**Table of elastic constant C44 and Young's modulus for crystals that contain bismuth**

Using r2SCAN as implemented in GPAW, the elastic constant C44 and Young's modulus were computed for 9 crystals that contain bismuth. The table summarizes these values. The mean atomic mass needs no calculation, since it is determined by the formula of each crystal.

| crystal | mean atomic mass (u) | C44 (GPa) | Young's modulus (GPa) |
|---|---|---|---|
| YPtBi (half-Heusler) | 164 | 46.10 | 119 |
| YPdBi (half-Heusler) | 135 | 44.12 | 109 |
| NbFeBi (half-Heusler) | 119 | 44.04 | 167 |
| LiCdBi (half-Heusler) | 109 | 24.88 | 51 |
| Si3Bi4 (P-43m) | 131 | 24.22 | 53 |
| Cs3Bi (Fm-3m) | 152 | 9.85 | 12 |
| KMgBiH6 (P3m1) | 31 | 6.46 | 16 |
| CsNa2Bi (Heusler) | 97 | 6.03 | 22 |
| Na3BiSe4 (I-43m) | 74 | 1.36 | 9 |

Crystals with a higher elastic constant C44 tend to have a higher Young's modulus as well, although the relation is not strict. A case that does not fit is that of Cs3Bi and CsNa2Bi. The elastic constant C44 is 9.85 GPa for Cs3Bi and 6.03 GPa for CsNa2Bi, and the Young's modulus is 12 GPa and 22 GPa, so the crystal with the higher elastic constant C44 here has the lower Young's modulus. The Young's modulus ranges from 9 GPa for Na3BiSe4 to 167 GPa for NbFeBi.